For 6 crystals of space group C2/c that contain palladium, the lattice parameter c, formation energy and volume per atom given below were obtained from PBEsol calculations performed with Quantum ESPRESSO 7.5.

```
crystal    c (Å)  formation energy (eV/atom)  volume per atom (Å³)
Ni2Pd     4.4584                      0.0440                  11.9
NiPd3     4.6773                      0.0369                  13.7
BaCaPdO3  5.4059                     −2.0305                  15.3
PdP2      5.8598                     −0.4881                  16.4
PdAs2     6.2164                     −0.2679                  19.4
PdSb2     6.7796                     −0.2055                  24.6
```

The lattice parameter c ranges from 4.4584 Å for Ni2Pd to 6.7796 Å for PdSb2. Ordered by lattice parameter c, the crystals appear in exactly the same sequence as when ordered by volume per atom. In the series PdP2 5.8598 Å, PdAs2 6.2164 Å, PdSb2 6.7796 Å, the lattice parameter c increases consistently as one element moves down its group.